Values: distance to the site's neighbours, change in volume per atom and maximum gap near the Fermi level of 12 carbon-doped crystals, obtained from PBEsol calculations run in GPAW.

| crystal | crystal structure | defect | mean distance to neighbours (Å) | change in volume (%) | max. gap near the Fermi level (eV) |
|---|---|---|---|---|---|
| SiGe | zinc blende | C-doped, cell of 32 atoms | 2.07 | -3.301 | 0.2 |
| Si5Ge3 | R3m | C-doped, cell of 48 atoms | 2.07 | -2.479 | 0.3 |
| Si5Sn | Imm2 | C-doped, cell of 30 atoms | 2.00 | -6.082 | 0.3 |
| Ga3AlAs4 | P3m1 | C-doped, cell of 32 atoms | 2.07 | -3.659 | 0.4 |
| GaAs | zinc blende | C-doped, cell of 32 atoms | 2.04 | -3.756 | 0.5 |
| CaCd2P2 | P-3m1 | C-doped, cell of 30 atoms | 2.56 | -2.358 | 0.8 |
| Y2PF3 | Cmmm | C-doped, cell of 24 atoms | 2.53 | -3.822 | 0.8 |
| HfO2 | P4_2/mnm | C-doped, cell of 24 atoms | 2.21 | 1.592 | 1.3 |
| Si3Ge3N8 | Cc | C-doped, cell of 28 atoms | 1.86 | 1.038 | 2.1 |
| Al3NO3 | R-3m | C-doped, cell of 28 atoms | 1.97 | 1.361 | 2.2 |
| B12AsP | R3m | C-doped, cell of 56 atoms | 1.77 | -0.363 | 2.2 |
| AlN | rock salt | C-doped, cell of 32 atoms | 2.03 | 1.060 | 4.1 |

Of all entries, C-doped AlN has the largest maximum gap near the Fermi level, at 4.1 eV, while C-doped SiGe has the smallest, at 0.2 eV. Crystals with a larger change in volume per atom mostly have a larger maximum gap near the Fermi level as well. Compare C-doped Si5Ge3 and C-doped Y2PF3: the change in volume per atom is -2.479 % against -3.822 %, so larger for C-doped Si5Ge3, but the maximum gap near the Fermi level of C-doped Si5Ge3, 0.3 eV, is smaller than the 0.8 eV of C-doped Y2PF3. The 3 crystals that contain nitrogen have a mean maximum gap near the Fermi level of 2.8 eV, the others one of 0.8 eV.